Here we turn to 8 point defects in crystals that contain gallium, whose gap between filled and empty levels and maximum shift of a host atom were calculated with PBEsol. All calculations were made in the unnamed code, and the table below sets out the results.

| crystal | crystal structure | defect | gap between filled and empty levels (eV) | max. shift of a host atom (Å) |
|---|---|---|---|---|
| ScAl2GaN4 | Pm | N vacancy (next to 1 Al, 1 Ga and 2 Sc), +3% biaxial strain in the (010) plane, cell of 31 atoms | 0.230 | 0.165 |
| GaIn4P5 | R3m | In-on-P antisite (site 1 of 5), cell of 30 atoms | 0.000 | 0.245 |
| Al2Ga4As5N | Pm | As-on-Ga antisite (site 1 of 4), cell of 24 atoms | 0.000 | 0.249 |
| Al4Ga4As5P3 | Pm | Ga vacancy (site 4 of 4), cell of 31 atoms | 0.000 | 0.294 |
| AlGa10InAs2P10 | P1 | P interstitial, cell of 25 atoms | 0.000 | 0.744 |
| AlGaO3 | C2/m | O vacancy (next to 1 Al and 3 Ga), cell of 29 atoms | 2.562 | 0.161 |
| AlGa2InO6 | Cm | O vacancy (site 2 of 6), cell of 29 atoms | 2.268 | 0.443 |
| Ga2CdTe4 | I-4 | Te vacancy, cell of 34 atoms | 0.847 | 0.812 |

The maximum shift of a host atom and the gap between filled and empty levels do not appear to be related in any clear way for these crystals. Averaged over the 3 crystals that contain phosphorus, the gap between filled and empty levels comes to 0.000 eV, compared with 1.181 eV for the rest.